**Table of crystals that contain tin with computed Young's modulus, formation energy and bulk modulus**

We computed Young's modulus, formation energy and bulk modulus with SevenNet-l3i5 in SevenNet 0.13.0 for 16 crystals that contain tin, and the table gives the results. Calculations of this kind don't tell us whether all of these crystals can be made. Some of them exist only on paper.

```
crystal                Young's modulus (GPa)  formation energy (eV/atom)  bulk modulus (GPa)
Si6GeSnO16 (C2/m)                     398.67                       -2.30                 259
HfSi2SnO8 (I-4m2)                     236.48                       -2.62                 201
Zr2GeSnO8 (P2/m)                      227.27                       -2.42                 192
Ta2Nb4HgSn (Pm)                       108.40                        0.00                 172
Ba3ZrSn2O9 (P4/mmm)                   222.36                       -2.54                 143
ZrSn2PbO6 (P4/mmm)                    137.23                       -1.47                 139
TaNb3Ge4Sn2Sb2 (I4mm)                 157.01                       -0.25                 132
Ag4Au4Sn (Imm2)                        31.01                       -0.05                  99
ZnSnO3 (C2/m)                          80.57                       -1.51                  72
Si3Ge3Sn2 (P2_1)                       68.73                        0.07                  61
Ca3SnO (Pm-3m)                         81.07                       -1.63                  57
Si7Sn9 (P3m1)                          48.74                        0.18                  51
HgGeSnO (R3m)                          31.11                       -0.19                  43
Cu2HgSnTe4 (Ama2)                      37.46                       -0.16                  41
CdSnSb2 (R3m)                          16.88                       -0.02                  35
HfSn3Se2S6 (C2)                        45.90                       -0.64                  33
```

Looking at the Young's modulus, Si6GeSnO16 sits at the top with 398.67 GPa, while CdSnSb2 is at the bottom with 16.88 GPa. If you compare crystals two at a time, the one with the higher bulk modulus mostly also has the higher Young's modulus. The tendency does not hold for Ag4Au4Sn and Si7Sn9. The bulk modulus is 99 GPa for Ag4Au4Sn and 51 GPa for Si7Sn9, while the Young's modulus is 31.01 GPa and 48.74 GPa respectively, so the Young's modulus of Ag4Au4Sn is lower. The same thing happens with Ta2Nb4HgSn and TaNb3Ge4Sn2Sb2. Here Ta2Nb4HgSn has the higher bulk modulus, 172 GPa against 132 GPa, yet its Young's modulus is lower: 108.40 GPa for Ta2Nb4HgSn and 157.01 GPa for TaNb3Ge4Sn2Sb2. A mean Young's modulus of 176.84 GPa holds for the 8 crystals that contain oxygen, while the rest average 64.27 GPa.